### Calculated outward shift of the neighbours and maximum shift of a host atom of point defects in crystals that contain aluminium

Listed below are the outward shift of the neighbours and maximum shift of a host atom of 16 point defects in crystals that contain aluminium, as obtained from calculations at the PET-OMAD-S level with UPET.

| crystal | crystal structure | defect | mean outward shift of neighbours (Å) | max. shift of a host atom (Å) |
|---|---|---|---|---|
| AlRu | P4/mmm | Ru vacancy, −2.4% biaxial strain in the (001) plane, cell of 31 atoms | 0.01 | 0.020 |
| Al2Pt | antifluorite | Pt vacancy, cell of 47 atoms | -0.03 | 0.035 |
| Ti2AlGa | Cmmm | Ga vacancy, cell of 31 atoms | -0.01 | 0.040 |
| Ti3Nb3Al2C4 | P-3m1 | C vacancy (next to 6 Nb), cell of 47 atoms | 0.03 | 0.044 |
| AlPt | CsCl type | Pt vacancy, cell of 31 atoms | -0.06 | 0.063 |
| Al2CuRu | Cmmm | Ru-on-Cu antisite (next to 8 Al, 3 Cu and 3 Ru), cell of 32 atoms | -0.02 | 0.067 |
| AlTc2 | I4/mmm | Tc vacancy, cell of 26 atoms | -0.01 | 0.073 |
| TaAlB4 | Pmmm | B vacancy (site 2 of 2), cell of 23 atoms | 0.07 | 0.128 |
| Al3Cu2 | C2/m | Cu vacancy, cell of 34 atoms | -0.03 | 0.140 |
| Al4Ni3 | C2/m | Ni-on-Al antisite (site 2 of 2), cell of 35 atoms | 0.00 | 0.172 |
| Al4PN3 | P-43m | N-on-P antisite, cell of 64 atoms | -0.27 | 0.272 |
| Al3AsP2 | Imm2 | Al vacancy (next to 2 As and 2 P), cell of 29 atoms | -0.21 | 0.332 |
| Zr4Al3 | P6/mmm | Zr vacancy (8-fold site), cell of 27 atoms | -0.07 | 0.393 |
| AlGa2InSe6 | R3 | Ga vacancy (site 1 of 2), cell of 29 atoms | -0.04 | 0.447 |
| AlBSbAs | P1 | Al vacancy (site 3 of 4), cell of 47 atoms | -0.33 | 0.621 |
| Al13Os4 | C2/m | Al vacancy (site 2 of 7), cell of 33 atoms | -0.16 | 1.010 |

For most pairs of crystals in the table, the one with the larger maximum shift of a host atom has the smaller outward shift of the neighbours. The B vacancy in TaAlB4 and the Pt vacancy in Al2Pt go against this tendency. The B vacancy in TaAlB4 has the larger maximum shift of a host atom of the two (0.128 Å against 0.035 Å). Yet its outward shift of the neighbours is larger: 0.07 Å against -0.03 Å.